Overview of band gap and effective electron mass in crystals that contain nitrogen

For 9 crystals that contain nitrogen, the band gap and effective electron mass were calculated with WC in GPAW. The results are given below. The calculations use geometries relaxed earlier with r2SCAN.

```
crystal	structure	band gap (eV)	electron mass (mₑ)
Si2N2O	Cmc2_1	5.1	0.467
Si3GeN4O2	P1	4.3	0.515
Si3N4	P6_3/m	4.2	0.498
Ge2N2O	Cmc2_1	2.9	0.322
Sc3Al3Ga2N8	Pm	2.8	0.296
Sc3Al3GaBN8	Pm	2.3	0.316
Sr2ZnN2	I4/mmm	0.8	0.314
Sc5AlN6	R32	0.6	0.437
Al3AsPN	Imm2	0.4	0.159
```

Of the crystals in the table, Si3GeN4O2 has the largest effective electron mass, at 0.515 mₑ, and Al3AsPN has the smallest effective electron mass, at 0.159 mₑ. Ranked by band gap, the crystals largely follow the same ranking in effective electron mass, but the match is not exact. One exception is Sc3Al3Ga2N8 compared with Sc5AlN6. Its band gap of 2.8 eV exceeds the 0.6 eV of Sc5AlN6, while its effective electron mass of 0.296 mₑ is smaller than the 0.437 mₑ of Sc5AlN6. Crystals that contain silicon, 3 in total, average 0.493 mₑ in effective electron mass, compared with 0.307 mₑ for the remaining ones.

The band gaps here come from WC, which usually gives smaller values than measurement.